The table lists the Young's modulus, elastic constant C44 and Debye temperature of 19 crystals that contain tellurium. All values were calculated with PBE in GPAW 26.7.0.

```
crystal       structure  Young's modulus (GPa)  C44 (GPa)  elastic Debye temperature (K)
GeTe                R3m                  58.74       26.2                            219
Cd4TeSe3          P-43m                  39.74       20.9                            175
MgHgTeSe            R3m                  33.62       10.7                            157
CuTe        zinc blende                  21.26       11.9                            126
Cd2TeSe            P3m1                  37.30       11.8                            166
HgTe             P3_121                  18.71       11.0                             99
Hg4TeSe2S          P3m1                  35.36       11.3                            141
ZrMoTe8            P422                  52.05       12.8                            189
SnPbTe2          P4/mmm                  64.32       15.4                            195
Cd4TeSe2S          P3m1                  39.21       12.8                            179
HgTe           wurtzite                  33.98       10.7                            132
MgCdTe2             R3m                  34.88       11.4                            172
Mg2HgTe2Se        I-4m2                  36.48       19.2                            174
Ge2TeSe            R-3m                 101.40       59.4                            303
RuTe2              Pa-3                 191.07       66.0                            348
Zn2TeS              R3m                  66.95       22.6                            263
MgCdTe2            P3m1                  33.95       10.9                            169
BeCd2Te2Se         P3m1                  46.88       15.0                            197
MgHg2Te3          I-4m2                  34.00       17.5                            145
```

The Debye temperature is highest for RuTe2 (348 K) and lowest for HgTe (P3_121) (99 K). The Debye temperature and the Young's modulus tend to rise together. A higher Debye temperature mostly goes with a higher Young's modulus. MgCdTe2 (P3m1) is an exception. Its Debye temperature is higher than that of Hg4TeSe2S (169 K against 141 K). But its Young's modulus is lower: 33.95 GPa against 35.36 GPa. The 6 crystals that contain mercury have a mean Debye temperature of 141 K. The others have a mean of 208 K.